Using VASP with PBE, the change in volume per atom, density of states near the Fermi level and distance to the site's neighbours were calculated for 13 point defects in crystals that contain silicon, and the results are collected in the table below.

| crystal | crystal structure | defect | change in volume (%) | DOS within 0.4 eV of the Fermi level (states/eV per atom) | mean distance to neighbours (Å) |
|---|---|---|---|---|---|
| TaSiC2 | P6_3mc | 6.25% N | -0.62 | 0.360 | 1.93 |
| PtSi | Pnma | Zn-doped, cell of 32 atoms | 0.14 | 0.275 | 2.68 |
| Pt3IrSi4 | Pm | 12.5% Ga | 0.86 | 0.215 | 2.65 |
| LaSi | Cmcm | 6.25% Zr | -1.96 | 0.702 | 3.38 |
| Ni3PtSi4 | Pm | 8.33% Co, −1.2% biaxial strain in the (010) plane | -0.25 | 0.299 | 2.48 |
| SiSn2Pb | Pmm2 | 6.25% In | -0.25 | 0.203 | 2.86 |
| TiSi | Pnma | 25% Ge | 2.14 | 0.432 | 2.63 |
| W2MoSi6 | Immm | 5.56% Ge | 0.70 | 0.143 | 2.66 |
| SiSn | I-4m2 | 16.7% B | -7.08 | 0.219 | 2.14 |
| TaAlSiC | R3m | 14.3% Ag | 1.81 | 0.305 | 2.42 |
| Al2Si | I4/mmm | Zn-doped, cell of 27 atoms | 1.34 | 0.412 | 2.84 |
| HfTaSi | Fmmm | W-doped, cell of 36 atoms | -0.50 | 0.553 | 3.08 |
| Si | I4_1/amd | Mn-doped, cell of 32 atoms | -0.36 | 0.382 | 2.50 |

The largest distance to the site's neighbours is found for LaSi with 6.25% Zr and the smallest for TaSiC2 with 6.25% N, with values of 3.38 Å and 1.93 Å. The distance to the site's neighbours and the density of states near the Fermi level do not seem to be related in any clear way for these crystals. Although the distance to the site's neighbours of TiSi with 25% Ge (2.63 Å) is almost equal to that of W2MoSi6 with 5.56% Ge (2.66 Å), the density of states near the Fermi level differs clearly: 0.432 states/eV per atom against 0.143 states/eV per atom.